Band gaps of crystals that contain germanium

Below are the band gaps of 9 crystals that contain germanium. They were calculated with PBEsol+D3. The program was GPAW 26.7.0. All structures had already been relaxed with r2SCAN. This is a different method from the one used for the values. The mean atomic mass is fixed by the composition. It was not calculated.

| crystal | structure | band gap (eV) | mean atomic mass (u) |
|---|---|---|---|
| Si5GeN8 | Pm | 4.041 | 23 |
| Sr2MgGe2O7 | P-42_1m | 3.688 | 38 |
| Cu3Si2GeP6 | C2 | 0.000 | 42 |
| GeSnO4 | P321 | 2.361 | 43 |
| BaGeO3 | P2_12_12_1 | 3.671 | 52 |
| BaCuGe3 | I4mm | 0.000 | 84 |
| Cs3AuGe4 | Pmmn | 0.905 | 111 |
| Hg2GeSnAs4 | I-4 | 0.000 | 112 |
| Ge2SnPb | Pmn2_1 | 0.000 | 118 |

- Of the crystals in the table, 3 contain oxygen. For these, the band gap averages 3.240 eV. For the rest, it averages 0.824 eV.
- Where the band gap is larger, the mean atomic mass is usually lower.
- Cs3AuGe4 and Cu3Si2GeP6 go against this tendency. The band gap of Cs3AuGe4 is larger, at 0.905 eV against 0.000 eV. Yet its mean atomic mass is higher, at 111 u against 42 u.